The 12 crystals that contain indium in the table are listed with their maximum zone-centre phonon frequency without LO shift, Young's modulus and Debye temperature. These were obtained from calculations with MACE-MPA-0+D3(BJ) in MACE.

```
crystal             max. phonon at Γ, no LO shift (cm⁻¹)  Young's modulus (GPa)  elastic Debye temperature (K)
NaLiIn2Se4 (I-4)                                  335.71                     27                         169.36
InSb (wurtzite)                                   182.12                     47                         180.61
In5SbAs2P2 (Imm2)                                 315.42                     57                         219.03
In5SbAs2P2 (I-4m2)                                307.25                     57                         220.10
GaInAsN (Cm)                                      517.01                     52                         225.70
ScInCdO4 (R3m)                                    556.75                     91                         333.87
GaInCu2O4 (P2/m)                                  645.67                    122                         388.10
MgZnIn4O8 (F-43m)                                 578.62                    145                         422.51
Ga2InN3 (Imm2)                                    659.12                    198                         491.86
AlInO3 (R32)                                      671.85                    233                         588.27
Y2ScInN4 (R3m)                                    559.12                    273                         589.10
AlInO3 (R3c)                                      673.04                    243                         602.22
```

A higher Debye temperature generally goes with a higher maximum zone-centre phonon frequency without LO shift. In5SbAs2P2 (I-4m2) and NaLiIn2Se4 run against this tendency. In5SbAs2P2 (I-4m2) has the higher Debye temperature, 220.10 K against 169.36 K, but its maximum zone-centre phonon frequency without LO shift, 307.25 cm⁻¹, is lower than the 335.71 cm⁻¹ of NaLiIn2Se4. The same deviation also occurs for Y2ScInN4 and GaInCu2O4. With 589.10 K, Y2ScInN4 has the higher Debye temperature of the two (GaInCu2O4: 388.10 K), yet its maximum zone-centre phonon frequency without LO shift of 559.12 cm⁻¹ is lower than the 645.67 cm⁻¹ of GaInCu2O4. For the 3 crystals that contain antimony, the maximum zone-centre phonon frequency without LO shift averages 268.26 cm⁻¹, compared with 577.43 cm⁻¹ for all others. The highest maximum zone-centre phonon frequency without LO shift belongs to AlInO3 (R3c) (673.04 cm⁻¹), the lowest maximum zone-centre phonon frequency without LO shift to InSb (182.12 cm⁻¹).